The values in the table are not measured but calculated: densities of states near the Fermi level for 9 crystals that contain palladium, obtained with HISS in the unnamed plane-wave code. A relaxation with r2SCAN preceded these calculations and provided the crystal structures. The mean atomic mass is not a result of the calculations. It follows directly from the chemical formula.

| crystal | structure | mean atomic mass (u) | DOS within 0.2 eV of the Fermi level (states/eV per atom) |
|---|---|---|---|
| NiPdGe2 | P2_1/m | 77.59 | 0.2 |
| NiPd2Sn4 | Cm | 106.62 | 0.3 |
| CuPd | R-3m | 84.98 | 0.3 |
| AgPd | R-3m | 107.15 | 0.3 |
| AuPd | R-3m | 151.69 | 0.4 |
| TaPd2 | Immm | 131.26 | 0.5 |
| NbPd2 | Immm | 101.92 | 0.5 |
| PdPt | R-3m | 150.75 | 1.0 |
| Pd2Pt7 | P-31m | 175.38 | 1.2 |

As a rule, the density of states near the Fermi level and the mean atomic mass rise together here, although the rule need not hold for every pair. Not every pair follows this. Although NbPd2 has a higher density of states near the Fermi level than AgPd (0.5 states/eV per atom against 0.3 states/eV per atom), its mean atomic mass is lower (101.92 u against 107.15 u). Looking down the density of states near the Fermi level column, the largest value belongs to Pd2Pt7 (1.2 states/eV per atom) and the smallest to NiPdGe2 (0.2 states/eV per atom).